## Values of density of states near the Fermi level and degree of spin polarisation near the Fermi level in crystals that contain nickel

Below are calculated density of states near the Fermi level and degree of spin polarisation near the Fermi level for 9 crystals that contain nickel. The values come from PBEsol calculations run in VASP. Geometries were taken from a prior relaxation with PBE.

```
crystal             DOS within 0.2 eV of the Fermi level (states/eV per atom)  degree of spin polarisation (%)
MnAlNiPd (P4mm)                                                           0.5                             28.0
MnAl3Ni4 (Im-3m)                                                          0.6                             23.3
Mn3Ni3GeP2 (P-6)                                                          0.6                             65.7
Fe2Ni5Cu3 (P4/mmm)                                                        1.0                             57.0
FeCo3Ni3Pd (P4mm)                                                         1.2                             70.7
FeNi4Pt2 (R-3m)                                                           1.4                             72.2
CoNiPdPt (Pmmm)                                                           1.5                             70.5
Ni2PdPt (Pmmm)                                                            1.6                             65.2
Ni2Au (C2/m)                                                              1.6                             74.4
```

Across the table, degree of spin polarisation near the Fermi level and density of states near the Fermi level largely rise together. FeCo3Ni3Pd has a higher degree of spin polarisation near the Fermi level than Ni2PdPt, 70.7 % against 65.2 %, but a lower density of states near the Fermi level, 1.2 states/eV per atom against 1.6 states/eV per atom. This runs against the trend. The highest degree of spin polarisation near the Fermi level belongs to Ni2Au and the lowest degree of spin polarisation near the Fermi level to MnAl3Ni4.